Calculations with UPET at the PET-OMat-S level furnish the mean nearest-neighbour distance and density of the 17 crystals that contain silver collected in the following table. The mean atomic mass is not a result of the calculations but follows directly from the chemical formula.

| crystal | structure | mean nearest-neighbour distance (Å) | density (g/cm³) | mean atomic mass (u) |
|---|---|---|---|---|
| BeAgP | P4/nmm | 2.349 | 5.6 | 49.3 |
| Al4Ni2CuAg | P4/mmm | 2.564 | 6.2 | 49.6 |
| Ga2AgS4 | I4/mmm | 2.276 | 4.0 | 53.7 |
| Al2CuAg | Heusler | 2.689 | 6.3 | 56.3 |
| SrAg2Si2 | I4/mmm | 2.663 | 5.8 | 71.9 |
| ScAgSe2 | P4/mmm | 2.774 | 6.0 | 77.7 |
| AlGa7Ag4 | Amm2 | 2.684 | 6.5 | 78.9 |
| Ta2AlCo4Ag | Cmmm | 2.544 | 11.3 | 91.6 |
| Ag5Ge2 | R-3m | 2.711 | 8.6 | 97.8 |
| AgPd2Ge | Heusler | 2.748 | 10.2 | 98.3 |
| Cu2Ag7Sn3 | P3m1 | 2.840 | 9.0 | 103.2 |
| Ag5RhMo2 | Amm2 | 2.703 | 10.2 | 104.3 |
| CuAg3Pd2Sn2 | Amm2 | 2.849 | 9.9 | 104.7 |
| Ag2IBr | P4/mmm | 2.979 | 6.5 | 105.6 |
| Ag2Au3Pd2Si3 | P2/m | 2.552 | 10.6 | 110.4 |
| Ta2AlAg | Pmmm | 2.775 | 11.9 | 124.2 |
| InAgAu4 | P-6m2 | 2.782 | 14.8 | 168.4 |

In most cases, the crystal with the larger mean nearest-neighbour distance of a given pair is also the one with the higher mean atomic mass. Compare ScAgSe2 with Ag2Au3Pd2Si3. With 2.774 Å against 2.552 Å, ScAgSe2 has a larger mean nearest-neighbour distance, yet its mean atomic mass of 77.7 u is lower than the 110.4 u of Ag2Au3Pd2Si3. A similar mean nearest-neighbour distance does not guarantee a similar mean atomic mass: Al2CuAg (2.689 Å) and Ag5RhMo2 (2.703 Å) have mean atomic masses of 56.3 u and 104.3 u respectively.

These results do not show that all of the crystals can be made. Some of them have so far been described only on paper.